**Minimum direct gap and mean nearest-neighbour distance across films that contain aluminium**

I ran 8 films that contain aluminium through the unnamed plane-wave code at the r2SCAN level. The table gives their minimum direct gap and mean nearest-neighbour distance.

```
crystal	crystal structure	film	minimum direct gap (eV)	mean nearest-neighbour distance (Å)
AlGaAsP(010)	Cm	5.9 Å	0.704	2.363
AlGaBi2(11-20)	P3m1	6.7 Å	0.904	2.738
Al3In3Sb2AsP3(10-10)	P31m	6.3 Å	1.198	2.475
Al2CuAsSe2(100)	I-4m2	3.9 Å	1.221	2.359
AlGa2SbAs2(11-20)	P3m1	8.2 Å	1.550	2.469
AlGa4P5(11-20)	R3m	7.7 Å	1.905	2.331
ScAlN2(010)	Pna2_1	6.8 Å	2.958	1.883
SrAlGaS4(101)	P4/nbm	9.2 Å	3.009	2.313
```

Crystals with a larger minimum direct gap mostly have a smaller mean nearest-neighbour distance. It's a tendency, not a rule. Compare Al3In3Sb2AsP3(10-10) with AlGaAsP(010). Al3In3Sb2AsP3(10-10) has a larger minimum direct gap (1.198 eV against 0.704 eV). Its mean nearest-neighbour distance, though, is larger: 2.475 Å against 2.363 Å. The minimum direct gap is almost equal for ScAlN2(010) (2.958 eV) and SrAlGaS4(101) (3.009 eV). The mean nearest-neighbour distance is not. It is 1.883 Å for ScAlN2(010) and 2.313 Å for SrAlGaS4(101). For mean nearest-neighbour distance, AlGaBi2(11-20) is at the top with 2.738 Å. ScAlN2(010) is at the bottom with 1.883 Å.